Mean nearest-neighbour distance and surface energy for films with (110) faces that contain gold

Here we look at 8 films with (110) faces that contain gold. Their mean nearest-neighbour distance and surface energy were calculated with EAM, using LAMMPS 22 Jul 2025, and are collected in the table.

| crystal | crystal structure | film | mean nearest-neighbour distance (Å) | surface energy (J/m²) |
|---|---|---|---|---|
| Ag5Au4(110) | I4/mmm | 18.3 Å | 2.8094 | 1.2 |
| AuW(110) | CsCl type | 9.0 Å | 2.7809 | 1.0 |
| AgAu(110) | P4/mmm | 6.2 Å | 2.7735 | 1.0 |
| AuPt(110) | P4/mmm | 12.1 Å | 2.7386 | 1.5 |
| AuPd(110) | CsCl type | 9.1 Å | 2.6857 | 1.2 |
| CuAu(110) | P4/mmm | 10.1 Å | 2.6385 | 1.4 |
| NiAu(110) | P4/mmm | 8.3 Å | 2.6071 | 1.3 |
| CuAu3(110) | P4/mmm | 4.1 Å | 2.5926 | 1.5 |

Here the mean nearest-neighbour distance and the surface energy tend to move in opposite directions. Check AuPt(110) and NiAu(110) for yourself. AuPt(110) has the larger mean nearest-neighbour distance (2.7386 Å, against 2.6071 Å for NiAu(110)), yet its surface energy (1.5 J/m²) is higher than that of NiAu(110) (1.3 J/m²).